## A look at band gaps across crystals of space group P4/mmm that contain oxygen

Below you'll find the band gaps of 13 crystals of space group P4/mmm that contain oxygen. Everything was calculated in VASP at the LDA level. The geometries come from an earlier relaxation with PBE. Just to be clear, the mean atomic mass comes from the formula, not from the calculations.

| crystal | mean atomic mass (u) | band gap (eV) |
|---|---|---|
| Hf2InAgO6 | 67.57 | 0.000 |
| Ba2ZrHfO6 | 64.04 | 3.126 |
| Ba2TiPbO6 | 62.57 | 0.000 |
| LiSn2BiO6 | 54.93 | 1.468 |
| Sr2TiPbO6 | 52.63 | 0.401 |
| Ba2VRuO6 | 52.27 | 0.000 |
| La2YAlO6 | 48.97 | 1.773 |
| La2AlFeO6 | 45.66 | 0.000 |
| La2MnAlO6 | 45.57 | 0.000 |
| CaTi2PbO6 | 43.90 | 1.760 |
| Ca2TiPbO6 | 43.12 | 0.449 |
| Sr3ZrTi2O9 | 39.59 | 1.632 |
| SrCaTi2O6 | 31.94 | 1.724 |

Here's a series where only one element changes down the group: Ca2TiPbO6 0.449 eV, Sr2TiPbO6 0.401 eV, Ba2TiPbO6 0.000 eV. Band gap goes down at each step. Sorting by band gap doesn't put mean atomic mass in any recognisable order here.